**A table of crystals that contain lanthanum with their minimum direct gaps**

Below are 13 crystals that contain lanthanum. Their minimum direct gaps come from RPBE calculations carried out in SIESTA. Before these calculations, the crystal structures had been relaxed with PBE. The mean atomic mass is not a result of the calculations. It follows from the formula.

```
crystal	mean atomic mass (u)	minimum direct gap (eV)
La2ZnP2Te (P-6m2)	88.8	1.6
NaSr2LaTi4O12 (P-42m)	36.0	1.8
LiLaTiO4 (P4/nmm)	36.8	2.4
LaGa2BiO6 (P4/mmm)	58.3	2.7
LaAsO3 (P2_1/m)	52.4	2.7
La2LuTaO7 (Cmmm)	67.8	3.1
La2YTaO7 (Cmmm)	60.0	3.4
LaGaO3 (R-3c)	51.3	3.5
La2YAl3O9 (Cmmm)	39.4	3.6
LaLuO3 (P2_1/m)	72.4	4.2
LaBO3 (P2_1/m)	39.5	4.2
LaScO3 (P2_1/m)	46.4	4.3
LaYAl2O6 (R32)	37.8	4.6
```

Sorting the crystals by minimum direct gap gives no clear pattern in their mean atomic mass. The largest minimum direct gap belongs to LaYAl2O6, at 4.6 eV. The smallest belongs to La2ZnP2Te, at 1.6 eV.